We calculated the density of states near the Fermi level and change in volume per atom of 13 point defects in crystals that contain hafnium. The method was LDA, and the program was Quantum ESPRESSO 7.5. The results fill the table below.

| crystal | crystal structure | defect | DOS within 0.4 eV of the Fermi level (states/eV per atom) | change in volume (%) |
|---|---|---|---|---|
| HfTaC2 | R-3m | 25% Cl | 0.46 | 15.37 |
| ZrHfTiN3 | P3m1 | 16.7% F | 0.44 | 10.42 |
| Hf4C3N | Pm-3m | Se-doped, cell of 32 atoms | 0.20 | 3.55 |
| ZrHfCN | R3m | S-doped, cell of 28 atoms | 0.24 | 2.59 |
| Hf4Ni7Ge6 | Im-3m | 14.3% Pd | 0.70 | 2.20 |
| Hf2InC | P6_3/mmc | 25% B | 0.36 | 1.67 |
| HfN | rock salt | Sn-doped, cell of 32 atoms | 0.29 | 1.57 |
| ZrHf2TiSi8 | Pm | As-doped, cell of 24 atoms | 0.30 | 0.62 |
| HfWN | P31m | 16.7% C | 0.30 | 0.52 |
| Hf | Cmcm | 12.5% Zr, +0.75% biaxial strain in the (10-10) plane | 0.94 | 0.21 |
| HfC | rock salt | N-doped, cell of 32 atoms | 0.15 | −0.39 |
| ZrHfAl | Ima2 | 12.5% W | 0.89 | −2.04 |
| HfWS4 | P-6m2 | 25% P | 0.26 | −2.24 |

Hf with 12.5% Zr has the highest density of states near the Fermi level in the table, at 0.94 states/eV per atom. N-doped HfC has the lowest, at 0.15 states/eV per atom. Does the change in volume per atom follow the density of states near the Fermi level here? Not in any clear way. On average, the density of states near the Fermi level is 0.28 states/eV per atom for the 5 crystals that contain carbon, and 0.52 states/eV per atom for the others.